The table lists the mean nearest-neighbour distance and band gap of 12 crystals of space group Cmcm that contain oxygen, calculated with LDA in VASP. Unlike the other columns, the mean atomic mass is fixed by the formula alone.

```
crystal	mean nearest-neighbour distance (Å)	band gap (eV)	mean atomic mass (u)
CaHf2O5	2.03	4.72	59.6
CaTi2O5	1.85	2.73	27.0
BaSr2O3	2.52	2.63	60.1
SrZnSO	2.20	2.24	50.3
CrHO2	1.58	0.43	21.3
CoHO2	1.54	0.00	23.0
MnBiO4	1.89	0.00	54.7
CaCo2O4	1.92	0.00	31.7
CrNiO4	1.69	0.00	29.1
LiV2O5	1.74	0.00	23.6
LiNb2O5	1.90	0.00	34.1
LiTa2O5	1.86	0.00	56.1
```

Compared pair by pair, the crystal whose mean nearest-neighbour distance is larger usually has the higher mean atomic mass too. CaCo2O4 and LiTa2O5 go against this tendency. CaCo2O4 has the larger mean nearest-neighbour distance (1.92 Å against 1.86 Å), yet its mean atomic mass is lower: 31.7 u against 56.1 u.

With a mean nearest-neighbour distance of 1.89 Å for MnBiO4 and 1.92 Å for CaCo2O4, the two are close, yet their mean atomic masses differ: 54.7 u against 31.7 u. The mean nearest-neighbour distance is largest for BaSr2O3, at 2.52 Å, and smallest for CoHO2, at 1.54 Å. Replacing one element down its group does not move the mean nearest-neighbour distance consistently: LiV2O5 1.74 Å, LiNb2O5 1.90 Å, LiTa2O5 1.86 Å. Band gaps calculated with LDA are usually smaller than measured ones.